### Crystals that contain selenium: effective electron mass and band gap

The effective electron mass and band gap of 8 crystals that contain selenium were calculated with LDA in GPAW, and the results are collected in the following table. Prior to these calculations, all structures were relaxed with HSE06. The mean atomic mass is not a result of the calculations but follows directly from the chemical formula.

| crystal | electron mass (mₑ) | band gap (eV) | mean atomic mass (u) |
|---|---|---|---|
| BeSe (NiAs type) | 0.36 | 0.344 | 44 |
| Mg5HgSe2S4 (P3m1) | 0.20 | 1.163 | 51 |
| Ge3Se4O2 (P1) | 0.33 | 1.203 | 63 |
| ScCuSe2 (R-3m) | 0.70 | 0.797 | 67 |
| Ge3Se5O (P1) | 0.55 | 0.948 | 70 |
| SrAgBiSe3 (P2_1/m) | 0.23 | 0.645 | 107 |
| BaW2Se6 (C2/m) | 0.39 | 0.399 | 109 |
| Ba2HfSe4 (I4/mmm) | 0.20 | 0.386 | 110 |

No clear relation between effective electron mass and mean atomic mass is apparent in this table.